The table lists elastic constant C12, elastic constant C11 and longitudinal speed of sound for 15 crystals of space group R3m. All values were calculated with PET-MAD-S 1.6 in UPET 0.3.1.

```
crystal      C12 (GPa)  C11 (GPa)  longitudinal speed of sound (km/s)
CsRbSI3Br3         6.5       20.5                                 2.1
NaLaTeSe          21.1       69.8                                 3.5
ZnCdTe2           27.8       68.5                                 3.4
Mg2Cd2Te3Se       28.9       59.5                                 3.5
MgPbSeS           36.3       96.1                                 4.1
Mg2Cd4HgSe7       37.7       73.5                                 3.6
Al3Ga4As7         39.5      127.1                                 5.1
Y2ClF             41.0       97.1                                 4.7
Cu2PBr            42.0       67.7                                 4.0
AlB4As2P3         42.6      259.7                                 8.3
Al3In2AsP4        46.1      127.3                                 5.7
Mg2AuN            54.9      178.4                                 4.5
Al3Cu3Ag          76.0      167.7                                 5.1
In3Au2Pd          82.5       89.6                                 2.9
Y4GaN5            93.4      174.0                                 5.8
```

Of all entries, AlB4As2P3 shows the highest longitudinal speed of sound (8.3 km/s) and CsRbSI3Br3 the lowest (2.1 km/s). As a rule, where the longitudinal speed of sound is higher, the elastic constant C11 is higher too. The tendency does not always hold. For Cu2PBr, the longitudinal speed of sound is higher than for In3Au2Pd (4.0 km/s against 2.9 km/s), and still its elastic constant C11 is lower (67.7 GPa against 89.6 GPa). The same break shows for Al3In2AsP4 against Mg2AuN. With the higher longitudinal speed of sound, 5.7 km/s against 4.5 km/s, Al3In2AsP4 still has an elastic constant C11 that is lower, 127.3 GPa against 178.4 GPa. Mean longitudinal speed of sound: 6.4 km/s for the 3 crystals that contain arsenic, 3.9 km/s for the others.